For 7 crystals of space group Cm, I computed the formation energy, mean nearest-neighbour distance, density and band gap with GPAW 26.7.0 at the LDA level, and the results are collected in the following table.

```
crystal        formation energy (eV/atom)  mean nearest-neighbour distance (Å)  density (g/cm³)  band gap (eV)
GeSiC2                             0.0676                                 1.89            4.740          2.273
Al3Ga2SbAs2P2                     -0.3693                                 2.40            4.102          0.823
Mg6SbAs3                          -0.5601                                 2.65            3.801          0.594
Si2Ge3                             0.0132                                 2.38            4.295          0.381
Si10GeC                            0.1379                                 2.19            2.807          0.000
Al3Ga5Sb4As4                      -0.2198                                 2.50            5.040          0.000
Ge3C2                              0.6046                                 1.91            5.978          0.000
```

The mean nearest-neighbour distance is largest for Mg6SbAs3 and smallest for GeSiC2, with values of 2.65 Å and 1.89 Å. Crystals with a larger mean nearest-neighbour distance mostly have a lower formation energy. Si10GeC does not fit this tendency: its mean nearest-neighbour distance is larger than that of GeSiC2 (2.19 Å against 1.89 Å), yet its formation energy is higher (0.1379 eV/atom against 0.0676 eV/atom). With a mean nearest-neighbour distance of 1.89 Å, GeSiC2 is close to Ge3C2 at 1.91 Å. Their formation energies, 0.0676 eV/atom and 0.6046 eV/atom, are clearly different. Band gaps calculated with LDA are usually smaller than measured ones.